Listed here are the density of states near the Fermi level and mean nearest-neighbour distance of 14 crystals that contain titanium, each value calculated with PBE in VASP.

| crystal | structure | DOS within 0.2 eV of the Fermi level (states/eV per atom) | mean nearest-neighbour distance (Å) |
|---|---|---|---|
| TiNiSi4 | F222 | 0.6 | 2.5395 |
| TiCo2Pd | P4mm | 1.2 | 2.5310 |
| TiAl | NiAs type | 1.2 | 2.8531 |
| Ti2SeS | P-6m2 | 0.6 | 2.5172 |
| TiAlCN | R3m | 0.1 | 2.0803 |
| Ti3Mn | Cmmm | 1.5 | 2.4982 |
| Ti3Zn | Pmm2 | 1.1 | 2.8055 |
| ZrTi2MoGe4 | C2/m | 0.5 | 2.5860 |
| ZrTiC2 | Pmmn | 0.2 | 2.2319 |
| TiNiPt2Si4 | Pm | 0.6 | 2.4276 |
| Ti2CN | R-3m | 0.3 | 2.1426 |
| Ti2V2PdSi3 | Pm | 0.8 | 2.4729 |
| TiIn | CsCl type | 1.5 | 2.9325 |
| TiCu | P3m1 | 1.1 | 2.6868 |

The crystals Ti3Mn and Ti2V2PdSi3 have nearly the same mean nearest-neighbour distance (2.4982 Å and 2.4729 Å), but their density of states near the Fermi level differs clearly: 1.5 states/eV per atom against 0.8 states/eV per atom. The density of states near the Fermi level tends to grow with the mean nearest-neighbour distance, with some exceptions. I note Ti3Zn and Ti3Mn as one departure from the rule. The mean nearest-neighbour distance of Ti3Zn (2.8055 Å) is larger than that of Ti3Mn (2.4982 Å), and still its density of states near the Fermi level, 1.1 states/eV per atom, is lower than 1.5 states/eV per atom.